We compute the volume per atom, density and formation energy of 13 crystals that contain magnesium with SevenNet-l3i5, using SevenNet, and collect the results in the table below. Unlike the other columns, the mean atomic mass is not a calculated result. It follows from the formula alone.

```
crystal,structure,volume per atom (Å³),density (g/cm³),mean atomic mass (u),formation energy (eV/atom)
MgSiO3,R-3,9.06,3.68,20,-2.6925
Mg3CdF8,P2/m,12.51,3.73,28,-3.2109
SrMgF4,P4/mmm,13.55,3.84,31,-3.5982
Mg2NbAlO6,Fm-3m,11.19,3.92,26,-2.3332
Mg2GeSnO4,Pm,15.91,3.97,38,-1.7555
Mg4CuO5,I4/mmm,9.61,4.16,24,-2.2366
MgGeO3,Cm,11.30,4.26,29,-1.9306
Mg2HgTe2Se,P3m1,32.81,4.92,97,-0.7280
MgZnCd3O5,Cm,15.02,5.60,51,-1.3912
MgPd,CsCl type,16.22,6.69,65,-0.7285
LaLuMgGe2,Cmmm,23.67,6.78,97,-0.7301
CeLuMgGe2,Cmmm,22.74,7.08,97,-0.6916
MgRh2Sn,Heusler,16.03,9.03,87,-0.6513
```

- The formation energy ranges from −3.5982 eV/atom for SrMgF4 to −0.6513 eV/atom for MgRh2Sn.
- A higher density mostly goes with a higher formation energy in this set.
- SrMgF4 and MgSiO3 illustrate a departure: the density is 3.84 g/cm³ for SrMgF4 and 3.68 g/cm³ for MgSiO3, but the formation energy of SrMgF4 (−3.5982 eV/atom) is lower than that of MgSiO3 (−2.6925 eV/atom).